**Defect formation energy and outward shift of the neighbours calculated for point defects in crystals that contain arsenic**

This table reports the defect formation energy and outward shift of the neighbours of 8 point defects in crystals that contain arsenic, calculated with LDA using VASP 6.6.1.

| crystal | crystal structure | defect | defect formation energy (eV) | mean outward shift of neighbours (Å) |
|---|---|---|---|---|
| Li6SbAs | R-3m | Li vacancy (next to 1 As, 4 Li and 3 Sb), cell of 31 atoms | 1.0 | -0.34 |
| Al4GaAs5 | Imm2 | As vacancy (next to 3 Al and 1 Ga), cell of 29 atoms | 3.8 | -0.29 |
| AlGaSbAs | Pm | Al vacancy (next to 3 As and 1 Sb), cell of 31 atoms | 2.9 | -0.23 |
| Ga3As2P | P3m1 | P vacancy (site 2 of 2), cell of 35 atoms | 3.3 | -0.23 |
| Ga2SbAs | P-4m2 | Ga vacancy (next to 4 As), cell of 23 atoms | 3.1 | -0.20 |
| EuCuAs | P6_3/mmc | As vacancy, cell of 23 atoms | 4.0 | -0.01 |
| Ga3SbAsP | P3m1 | As-on-P antisite, cell of 24 atoms | 0.0 | 0.06 |
| AlB3As2P2 | R3m | Al-on-As antisite (3-fold site), cell of 32 atoms | 2.2 | 0.07 |

Across the table, the defect formation energy ranges from 0.0 eV for the As-on-P antisite in Ga3SbAsP to 4.0 eV for the As vacancy in EuCuAs. No clear relation between the outward shift of the neighbours and the defect formation energy is apparent in this table. The 4 crystals that contain antimony have a mean defect formation energy of 1.8 eV, compared with 3.3 eV for the rest. In these calculations the defects carry no charge, and the energies are referenced to the pure elements, with which atoms are exchanged.